## Computed values of outward shift of the neighbours, defect formation energy and gap between filled and empty levels for molybdenum vacancies

For 7 molybdenum vacancies, the outward shift of the neighbours, defect formation energy and gap between filled and empty levels were calculated with r2SCAN using the unnamed code. The results are collected in the following table.

| crystal | crystal structure | defect | mean outward shift of neighbours (Å) | defect formation energy (eV) | gap between filled and empty levels (eV) |
|---|---|---|---|---|---|
| Na2MoO4 | spinel | Mo vacancy, cell of 27 atoms | -0.475 | 17.384 | 2.186 |
| WMoO6 | P4cc | Mo vacancy, cell of 31 atoms | -0.409 | 17.513 | 0.315 |
| WMo2Si6 | C222 | Mo vacancy, cell of 35 atoms | -0.069 | 3.121 | 0.000 |
| MoSi2 | P6_222 | Mo vacancy, cell of 26 atoms | -0.050 | 1.958 | 0.000 |
| Ba3SrMo4O16 | P1 | Mo vacancy (site 3 of 4), cell of 23 atoms | -0.042 | 12.558 | 1.350 |
| MnMoO4 | P2/c | Mo vacancy, cell of 23 atoms | 0.050 | 4.202 | 0.000 |
| CaMo2PbO8 | I-4 | Mo vacancy (site 2 of 2), cell of 23 atoms | 0.484 | 15.236 | 1.301 |

A higher defect formation energy generally goes together with a larger gap between filled and empty levels in this table. The Mo vacancy in WMoO6 and the Mo vacancy in Ba3SrMo4O16 run against this tendency. The Mo vacancy in WMoO6 has the higher defect formation energy of the two (17.513 eV against 12.558 eV), yet its gap between filled and empty levels is smaller (0.315 eV against 1.350 eV). The Mo vacancy in Na2MoO4 and the Mo vacancy in WMoO6 have nearly the same defect formation energy (17.384 eV and 17.513 eV) but clearly different values of the gap between filled and empty levels (2.186 eV and 0.315 eV).